The table lists the change in volume per atom and distance to the site's neighbours of 19 point defects in crystals that contain carbon, calculated with PET-OMat-S in UPET.

```
crystal     crystal structure                                          defect  change in volume (%)  mean distance to neighbours (Å)
Si5Ge3SnC3                 Cm                      As-doped, cell of 24 atoms                 0.148                             2.38
TiSi5C6                  P3m1                                         6.67% P                -0.614                             1.84
Si6Ge5C                  Pmm2                      In-doped, cell of 24 atoms                 3.077                             2.54
TiNb5C3N3                  Cm                                         16.7% O                 0.214                             2.35
ZrHf2C3                  P2/m                                         16.7% B                 1.829                             2.39
SnC                       R3m                                           20% B                 2.944                             2.28
Ta3CN2                   Amm2                      Hf-doped, cell of 36 atoms                 0.626                             2.23
NbSiC2                   P3m1                                        16.7% Bi                 8.503                             2.52
NbSi3C4                  P3m1                       V-doped, cell of 32 atoms                -1.518                             1.98
Si3C                      R3m                                         6.25% B                 0.307                             2.06
Zr2CN                    R-3m                                          25% Hf                -0.962                             2.30
HfTi2CN2                P-3m1                       V-doped, cell of 24 atoms                -0.689                             2.18
Ti2Si3C5                  R3m                                         11.1% P                -0.749                             1.85
HfMoSi2C4                P3m1                      Fe-doped, cell of 32 atoms                -1.545                             1.91
Hf4CN                    Cmmm                                           25% V                -7.787                             2.06
ZrNbC2                 P4/mmm                      Hf-doped, cell of 32 atoms                -0.241                             2.28
SiPbC2                   P3m1                                          25% Ga                -5.289                             2.06
Si3GeSnC3                P3m1                                         8.33% N                 0.082                             2.02
Zr2InC               P6_3/mmc  25% Mg, −3% biaxial strain in the (0001) plane                 1.039                             3.27
```

Zr2InC with 25% Mg has the largest distance to the site's neighbours, at 3.27 Å. TiSi5C6 with 6.67% P has the smallest, at 1.84 Å. Crystals with a larger change in volume per atom mostly have a larger distance to the site's neighbours as well. Compare TiSi5C6 with 6.67% P and Hf4CN with 25% V: the change in volume per atom of TiSi5C6 with 6.67% P is larger (-0.614 % against -7.787 %), while its distance to the site's neighbours of 1.84 Å is smaller than the 2.06 Å of Hf4CN with 25% V. Averaged over the 4 crystals that contain zirconium, the distance to the site's neighbours is 2.56 Å. For the rest it is 2.15 Å.